# Calculated density of states near the Fermi level and mean nearest-neighbour distance of crystals that contain platinum

For 9 crystals that contain platinum, the density of states near the Fermi level and mean nearest-neighbour distance were calculated with PBE in Quantum ESPRESSO 7.5 and are given in the table.

| crystal | structure | DOS within 0.2 eV of the Fermi level (states/eV per atom) | mean nearest-neighbour distance (Å) |
|---|---|---|---|
| TiAlPtRu | P4mm | 0.52 | 2.653 |
| ZrPt | Cmcm | 0.46 | 2.780 |
| Cu3Pt2 | I4/mmm | 0.63 | 2.568 |
| Cs2AuPtF6 | Fm-3m | 0.18 | 2.349 |
| Ag2PtO2 | R-3m | 0.24 | 2.382 |
| PdPtSiGe | Pmn2_1 | 0.24 | 2.491 |
| BaPtGe | P-6m2 | 0.88 | 2.852 |
| PdPtSi4 | R-3m | 0.46 | 2.519 |
| CoPt3Si2Ge2 | Pm | 0.31 | 2.384 |

Crystals with a higher density of states near the Fermi level mostly have a larger mean nearest-neighbour distance as well. An exception: Cu3Pt2, with density of states near the Fermi level 0.63 states/eV per atom, has a mean nearest-neighbour distance of 2.568 Å, while ZrPt, with density of states near the Fermi level 0.46 states/eV per atom, has 2.780 Å. So Cu3Pt2 has the higher density of states near the Fermi level, but its mean nearest-neighbour distance is smaller. Of all entries, BaPtGe has the largest mean nearest-neighbour distance, at 2.852 Å, and Cs2AuPtF6 the smallest, at 2.349 Å.